On the degree of spin polarisation near the Fermi level and density of states near the Fermi level of crystals of space group Pm

The table below lists the degree of spin polarisation near the Fermi level and density of states near the Fermi level of 7 crystals of space group Pm, as calculated with PBE in Quantum ESPRESSO. Relaxation of the crystal structures had been carried out beforehand with PBEsol. The column of mean atomic mass followed from the formula alone and was not part of the calculated results.

| crystal | degree of spin polarisation (%) | DOS within 0.2 eV of the Fermi level (states/eV per atom) | mean atomic mass (u) |
|---|---|---|---|
| CoPt5Si2Ge | 38.3 | 0.514 | 129 |
| TiAl3N4 | 84.7 | 0.326 | 23 |
| CoPtRu2Si4 | 3.8 | 0.286 | 71 |
| CoRh | 18.0 | 1.315 | 81 |
| VMnS2O2 | 9.5 | 0.486 | 34 |
| Co3Ni3Pt2 | 70.6 | 1.108 | 93 |
| VPt4Si3 | 23.9 | 0.571 | 114 |

Within this table, the degree of spin polarisation near the Fermi level showed no consistent dependence on the density of states near the Fermi level. No crystal in the table exceeded TiAl3N4 in degree of spin polarisation near the Fermi level (84.7 %), and none fell below CoPtRu2Si4 (3.8 %).